## Table of Young's modulus, maximum zone-centre phonon frequency without LO shift and elastic constant C33 for crystals of space group P4/mmm

For 15 crystals of space group P4/mmm I calculated the Young's modulus, maximum zone-centre phonon frequency without LO shift and elastic constant C33 with PET-OMAD-S, running the calculations in UPET. The results are in the table that follows. The mean atomic mass is not a result of the calculations. It follows from the formula.

| crystal | Young's modulus (GPa) | mean atomic mass (u) | max. phonon at Γ, no LO shift (cm⁻¹) | C33 (GPa) |
|---|---|---|---|---|
| AlGaBi2 | 29.3 | 128.67 | 143.7 | 47.15 |
| LiAgCl2 | 34.4 | 46.43 | 208.6 | 70.02 |
| ZnAl7 | 87.8 | 31.78 | 303.1 | 114.78 |
| CaLi2HfSn4 | 84.6 | 88.41 | 330.9 | 121.33 |
| Ta3Nb | 64.5 | 158.94 | 191.7 | 197.00 |
| Sc6SnB2Sb | 165.9 | 53.18 | 566.5 | 204.35 |
| GaPt6Bi | 124.1 | 181.15 | 182.6 | 253.01 |
| LiZnPt6 | 225.6 | 155.35 | 371.9 | 281.21 |
| YInN2 | 253.6 | 57.94 | 467.2 | 294.94 |
| NiRu | 329.0 | 79.88 | 250.9 | 364.39 |
| TaNbP2 | 153.0 | 83.95 | 371.4 | 380.84 |
| Nb2SiN | 217.2 | 56.98 | 508.7 | 393.99 |
| ScBN2 | 403.5 | 20.95 | 745.0 | 413.96 |
| Hf2SN | 232.5 | 100.76 | 441.7 | 450.61 |
| TiTaC2 | 423.9 | 63.21 | 654.5 | 623.73 |

As a tendency, the Young's modulus and the elastic constant C33 rise together in this table. The tendency does not hold for LiZnPt6 and TaNbP2. The Young's modulus of LiZnPt6 is 225.6 GPa and that of TaNbP2 is 153.0 GPa, but the elastic constant C33 of LiZnPt6, 281.21 GPa, is lower than the 380.84 GPa of TaNbP2. The highest elastic constant C33 in the table belongs to TiTaC2, at 623.73 GPa, and the lowest to AlGaBi2, at 47.15 GPa.